Point defects in crystals that contain barium compared by outward shift of the neighbours, maximum shift of a host atom and maximum gap near the Fermi level

Here we collect calculated values of the outward shift of the neighbours, maximum shift of a host atom and maximum gap near the Fermi level for 9 point defects in crystals that contain barium. Every value comes from PBE calculations run in VASP.

| crystal | crystal structure | defect | mean outward shift of neighbours (Å) | max. shift of a host atom (Å) | max. gap near the Fermi level (eV) |
|---|---|---|---|---|---|
| Ba2TiPbO6 | Fm-3m | Pb-on-Ba antisite, cell of 30 atoms | 0.01 | 0.2 | 1.3 |
| BaTiO3 | P6_3/mmc | Ti vacancy (site 2 of 2), cell of 29 atoms | 0.16 | 0.2 | 1.8 |
| BaCaTi2O6 | Amm2 | Ti vacancy, cell of 29 atoms | −0.13 | 1.5 | 1.8 |
| Ba2SrTi3O9 | Pmm2 | Ti vacancy (site 2 of 2), cell of 29 atoms | 0.18 | 0.3 | 2.3 |
| Ba2ZrSnO6 | P4/mmm | O vacancy (next to 1 Sn and 1 Zr), cell of 29 atoms | −0.06 | 0.3 | 1.5 |
| BaZrO3 | P4/mmm | O vacancy (site 2 of 2), +1.5% biaxial strain in the (001) plane, cell of 29 atoms | 0.04 | 0.1 | 2.7 |
| BaPt2S3 | P4_12_12 | Ba vacancy, cell of 23 atoms | 0.01 | 0.3 | 0.9 |
| Ba2TaBiO6 | R-3 | Ba vacancy, cell of 39 atoms | 0.37 | 0.4 | 2.9 |
| BaCd2P2 | P-3m1 | P vacancy, cell of 29 atoms | −0.13 | 0.3 | 0.8 |

As a general trend, a crystal with a larger maximum gap near the Fermi level tends to have a larger outward shift of the neighbours too. One case running against this is the Ti vacancy in BaCaTi2O6, whose maximum gap near the Fermi level (1.8 eV) exceeds that of the Ba vacancy in BaPt2S3 (0.9 eV) while its outward shift of the neighbours (−0.13 Å) is smaller than that of the Ba vacancy in BaPt2S3 (0.01 Å). Of the crystals listed, the Ba vacancy in Ba2TaBiO6 has the largest maximum gap near the Fermi level (2.9 eV) and the P vacancy in BaCd2P2 the smallest (0.8 eV).